Point defects in crystals that contain indium, calculated outward shift of the neighbours and maximum shift of a host atom

The following table contains calculated outward shift of the neighbours and maximum shift of a host atom for 13 point defects in crystals that contain indium. The calculations used PBE as implemented in VASP 6.6.1.

```
crystal     crystal structure                                                defect  mean outward shift of neighbours (Å)  max. shift of a host atom (Å)
Al2GaInO6                  R3             O vacancy (4-fold site), cell of 39 atoms                                 -0.05                          0.533
GaInSbAs                 P3m1  As vacancy (next to 1 Ga and 3 In), cell of 31 atoms                                 -0.27                          0.493
Ga3InP4                   R3m             P vacancy (site 1 of 4), cell of 31 atoms                                 -0.07                          0.321
Al2Ga3InN6               P3m1            Ga vacancy (site 2 of 3), cell of 35 atoms                                  0.25                          0.266
YSc2InN4                 Pmm2                           Y vacancy, cell of 31 atoms                                  0.13                          0.234
Sc4InN5                  C2/m            Sc vacancy (site 2 of 2), cell of 29 atoms                                  0.15                          0.172
AlInAsP                  P3m1                    P-on-Al antisite, cell of 36 atoms                                  0.03                          0.115
GaIn2SbAs2               P3m1                   As-on-Ga antisite, cell of 24 atoms                                  0.09                          0.110
InSn3              Cu3Au type                          Sn vacancy, cell of 31 atoms                                 -0.06                          0.105
Sc3InN4                  Pmmm             N vacancy (site 1 of 3), cell of 31 atoms                                  0.09                          0.093
ScInO3                    R32                   Sc-on-In antisite, cell of 40 atoms                                 -0.06                          0.074
In                        fcc                          In vacancy, cell of 26 atoms                                 -0.05                          0.053
InN                  wurtzite                           N vacancy, cell of 35 atoms                                 -0.04                          0.042
```

The maximum shift of a host atom is largest for the O vacancy in Al2GaInO6, at 0.533 Å, and smallest for the N vacancy in InN, at 0.042 Å. The values show no systematic dependence of the outward shift of the neighbours on the maximum shift of a host atom. The mean maximum shift of a host atom is 0.345 Å for the 5 crystals that contain gallium and 0.111 Å for the rest.